Calculations with MACE-MPA-0+D3(BJ) in MACE 0.3.16 supplied the change in volume per atom and distance to the site's neighbours shown here for 10 point defects in crystals that contain scandium.

\begin{tabular}{lrrrr}
\hline
crystal & crystal structure & defect & change in volume (\%) & mean distance to neighbours (Å) \\
\hline
ScHO2 & Cmc2\_1 & 12.5\% N & 3.27 & 1.039 \\
ScAlN2 & P3m1 & 25\% Si & -1.65 & 1.811 \\
ScAl2InN4 & I-4 & Si-doped, −1\% biaxial strain in the (001) plane, cell of 32 atoms & -2.65 & 1.813 \\
Sc3Al2N5 & I4/mmm & 16.7\% Ti & -2.57 & 2.139 \\
Sc3Al2GaN6 & Cm & In-doped, cell of 24 atoms & 6.37 & 2.148 \\
ScAlBi2O6 & R3 & Sn-doped, cell of 30 atoms & -1.74 & 2.179 \\
ScAl2Ga3N6 & P31m & 11.1\% Pb & 2.73 & 2.199 \\
Sc2AlN3 & Immm & Hg-doped, −1.5\% biaxial strain in the (001) plane, cell of 30 atoms & 1.46 & 2.295 \\
ScGaN2 & R-3m & Pb-doped, cell of 28 atoms & 3.98 & 2.321 \\
YSc2N3 & Cmcm & 8.33\% C & 1.22 & 2.351 \\
\hline
\end{tabular}

At 6.37 %, the change in volume per atom of In-doped Sc3Al2GaN6 is the largest listed. Si-doped ScAl2InN4 sits at the other end with −2.65 %. No clear relation between distance to the site's neighbours and change in volume per atom appears in this table.